Calculated static permittivity, Grüneisen parameter, effective hole mass and lattice thermal conductivity at 300 K of crystals that contain phosphorus

The table below collects the calculated static permittivity, Grüneisen parameter, effective hole mass and lattice thermal conductivity at 300 K of 6 crystals that contain phosphorus, obtained with PBEsol in VASP.

| crystal | structure | static relative permittivity | Grüneisen parameter at 300 K | hole mass (mₑ) | lattice thermal conductivity at 300 K (W/(m K)) |
|---|---|---|---|---|---|
| AlGa2AsP2 | I-4m2 | 12.7 | 0.64 | 0.212 | 27.7 |
| AlGa2InP4 | P-4m2 | 12.6 | 0.63 | 0.227 | 31.5 |
| Al2GaAs2P | P3m1 | 12.4 | 0.55 | 0.196 | 30.8 |
| BPSe4 | I-4 | 10.1 | 0.54 | 0.372 | 5.7 |
| AlGaInP3 | Imm2 | 12.4 | 0.51 | 0.233 | 31.9 |
| Al3As2P | I-4m2 | 11.2 | 0.50 | 0.268 | 44.1 |

At the top of the range in Grüneisen parameter stands AlGa2AsP2 with 0.64, while Al3As2P, with 0.50, sits at the bottom. Where the static permittivity is higher, the Grüneisen parameter is usually larger too. Against this tendency, AlGaInP3 has a higher static permittivity than BPSe4 (12.4 against 10.1) but a smaller Grüneisen parameter (0.51 against 0.54).